# Crystals of space group Cm: maximum atomic spin moment, density and mean nearest-neighbour distance

Calculated maximum atomic spin moment, density and mean nearest-neighbour distance of 10 crystals of space group Cm are given below. Method: PBE. Program: the unnamed code. Mean atomic masses are taken from the formulas, not from the calculations.

\begin{tabular}{lrrrr}
\hline
crystal & mean atomic mass (u) & max. spin moment of an atom (μB) & density (g/cm³) & mean nearest-neighbour distance (Å) \\
\hline
MnCrCd2Pt2 & 120.3 & 4.0 & 9.84 & 2.6956 \\
Al3Cu4PtRu4 & 77.9 & 0.3 & 9.55 & 2.4288 \\
VFe5Ge2Sn2 & 71.3 & 2.3 & 7.83 & 2.5458 \\
AlFe3Co & 50.7 & 2.3 & 7.14 & 2.4572 \\
Ti2Nb3CrN6 & 42.5 & 2.0 & 6.98 & 2.1121 \\
Ce2TaPO8 & 51.7 & 0.9 & 6.89 & 1.9035 \\
Co5Ru3Si8 & 51.4 & 0.2 & 6.84 & 2.3365 \\
Zn5CoO6 & 40.2 & 2.4 & 5.43 & 1.9932 \\
Mn2PBr & 55.2 & 3.6 & 4.61 & 2.3955 \\
Li2TiCoO4 & 23.1 & 2.5 & 4.25 & 1.9870 \\
\hline
\end{tabular}

The mean nearest-neighbour distance of MnCrCd2Pt2, 2.6956 Å, is the largest in the table. That of Ce2TaPO8, 1.9035 Å, is the smallest. As a tendency, mean nearest-neighbour distance is larger in crystals whose density is higher. Against the tendency: density 6.89 g/cm³ for Ce2TaPO8 and 4.61 g/cm³ for Mn2PBr, mean nearest-neighbour distance 1.9035 Å and 2.3955 Å. The mean nearest-neighbour distance of Ce2TaPO8 is thus smaller despite its higher density. Ce2TaPO8 and Co5Ru3Si8 have nearly the same density (6.89 g/cm³ and 6.84 g/cm³) but clearly different mean nearest-neighbour distances (1.9035 Å and 2.3365 Å). PBE usually overestimates volumes slightly. Densities are therefore slightly underestimated.